### Crystals that contain zirconium: volume per atom and basal-plane Drude plasma energy

Given below are volume per atom and basal-plane Drude plasma energy of 12 crystals that contain zirconium, as calculated with r2SCAN using the unnamed plane-wave code.

```json
[
  {"crystal": "ZrC2 (P6/mmm)", "volume per atom (Å³)": 9.8, "basal-plane Drude plasma energy (eV)": 8.8},
  {"crystal": "ZrMoC2 (P-6m2)", "volume per atom (Å³)": 11.4, "basal-plane Drude plasma energy (eV)": 2.6},
  {"crystal": "ZrTaC2 (P4/mmm)", "volume per atom (Å³)": 12.0, "basal-plane Drude plasma energy (eV)": 6.3},
  {"crystal": "Zr2CN (P-3m1)", "volume per atom (Å³)": 12.6, "basal-plane Drude plasma energy (eV)": 3.7},
  {"crystal": "ZrHfC2 (P-6m2)", "volume per atom (Å³)": 12.7, "basal-plane Drude plasma energy (eV)": 3.5},
  {"crystal": "Zr2BC (P-3m1)", "volume per atom (Å³)": 13.8, "basal-plane Drude plasma energy (eV)": 3.9},
  {"crystal": "ZrTaN (P4/nmm)", "volume per atom (Å³)": 14.5, "basal-plane Drude plasma energy (eV)": 5.6},
  {"crystal": "Zr2Hf2C (P4/mmm)", "volume per atom (Å³)": 19.3, "basal-plane Drude plasma energy (eV)": 3.6},
  {"crystal": "Zr2TiZn (P4/mmm)", "volume per atom (Å³)": 19.5, "basal-plane Drude plasma energy (eV)": 4.5},
  {"crystal": "ZrTi (WC type)", "volume per atom (Å³)": 20.5, "basal-plane Drude plasma energy (eV)": 3.8},
  {"crystal": "ZrGeSb (P4/nmm)", "volume per atom (Å³)": 21.2, "basal-plane Drude plasma energy (eV)": 5.2},
  {"crystal": "Zr2PdSb3 (P-4m2)", "volume per atom (Å³)": 22.5, "basal-plane Drude plasma energy (eV)": 4.6}
]
```

At 8.8 eV, the basal-plane Drude plasma energy of ZrC2 is the highest in the table. The lowest is that of ZrMoC2, at 2.6 eV. The volume per atom and the basal-plane Drude plasma energy vary independently of each other in this set, as far as can be seen.